In this section we compare 9 crystals that contain oxygen. With PBEsol+U in Quantum ESPRESSO, we calculate their band gaps, which the table lists. For the geometry, we rely on a prior relaxation with PBEsol. The mean atomic mass does not come from the calculations. It follows directly from the chemical formula.

| crystal | structure | band gap (eV) | mean atomic mass (u) |
|---|---|---|---|
| AlInCdO4 | R3m | 0.995 | 45.5 |
| ZrSiO4 | Cmmm | 1.385 | 30.6 |
| Mg4SiPbO8 | F-43m | 1.717 | 32.9 |
| PbTiO3 | R3m | 2.326 | 60.6 |
| Sr3ZrTi2O9 | P-3m1 | 2.415 | 39.6 |
| HfTiO4 | I4_1md | 2.553 | 48.4 |
| Ba2HfTiO6 | Fm-3m | 2.655 | 59.7 |
| Sr2CuBrO2 | R-3m | 2.985 | 58.4 |
| Hf3SnO8 | I-42m | 3.686 | 65.2 |

Most crystals follow one pattern here: the higher the mean atomic mass, the larger the band gap. Compared with Mg4SiPbO8, AlInCdO4 goes against the trend. It has a higher mean atomic mass, 45.5 u instead of 32.9 u, and still its band gap of 0.995 eV is smaller than the 1.717 eV of Mg4SiPbO8. The largest band gap we find is that of Hf3SnO8, 3.686 eV, and the smallest band gap is that of AlInCdO4, 0.995 eV.